**Crystals that contain cobalt, with calculated density of states near the Fermi level and net spin moment per atom**

For 18 crystals that contain cobalt, the density of states near the Fermi level and net spin moment per atom given here were computed at the LDA level using FLEUR. The crystal structures used here had previously been relaxed with PBEsol. The mean atomic mass requires no calculation beyond the chemical formula of each crystal.

```
crystal	DOS within 0.2 eV of the Fermi level (states/eV per atom)	mean atomic mass (u)	net moment per atom (μB)
CoIr2 (CdI2 type)	1.137	147.8	0.44
Fe4CoPt5 (P4/mmm)	0.870	125.8	1.46
CoRu7 (Im-3m)	1.966	95.8	0.30
TaNbCo4 (F-43m)	1.538	84.9	0.00
Fe3CoNiPt (P4mm)	1.091	80.0	1.80
CoPdGe (P6_3/mmc)	0.812	79.3	0.13
CoNiPd (P3m1)	1.226	74.7	0.89
NbCoCu (Imma)	1.310	71.8	0.00
Fe2CoPd (Cmmm)	0.836	69.3	1.81
Mn2ZnCoGe2 (P-6m2)	0.653	63.2	0.84
CoCu (P2/m)	0.950	61.2	0.73
Co3Cu (Cmmm)	1.156	60.1	1.15
Fe4Co3Ni (P4/mmm)	1.111	57.4	2.04
Fe5Co3Ni2 (P4/mmm)	1.127	57.3	1.95
ScCo5 (P6/mmm)	1.809	56.6	1.01
Ti3Co3SiGe2 (P-62m)	0.853	54.9	0.00
CoNiSi2 (Pmm2)	0.469	43.4	0.00
FeCoB2 (Amm2)	0.730	34.1	0.15
```

The 6 crystals that contain iron have a mean net spin moment per atom of 1.53 μB, compared with 0.46 μB for the others. No clear relation between the net spin moment per atom and the density of states near the Fermi level is apparent in this table.